**Calculated lattice parameter c, formation energy and mean nearest-neighbour distance of crystals of space group P6_3/mcm that contain silicon**

6 crystals of space group P6_3/mcm that contain silicon listed. Their lattice parameter c, formation energy and mean nearest-neighbour distance were calculated with PET-OMAD-S, run in UPET 0.3.1.

| crystal | c (Å) | formation energy (eV/atom) | mean nearest-neighbour distance (Å) |
|---|---|---|---|
| Nb5Si3 | 5.213 | −0.66 | 2.5943 |
| Ti2Nb3Si3 | 5.080 | −0.76 | 2.5823 |
| Hf5Si3 | 5.446 | −0.80 | 2.6976 |
| Ti5Si3 | 5.076 | −0.84 | 2.5452 |
| Hf3Ti2Si3 | 5.227 | −0.87 | 2.6620 |
| Zr3Ti2Si3 | 5.268 | −0.91 | 2.6862 |

Hf5Si3 has the largest mean nearest-neighbour distance in the table, 2.6976 Å. Ti5Si3 has the smallest, 2.5452 Å. Mean nearest-neighbour distance and lattice parameter c give exactly the same ranking in this table.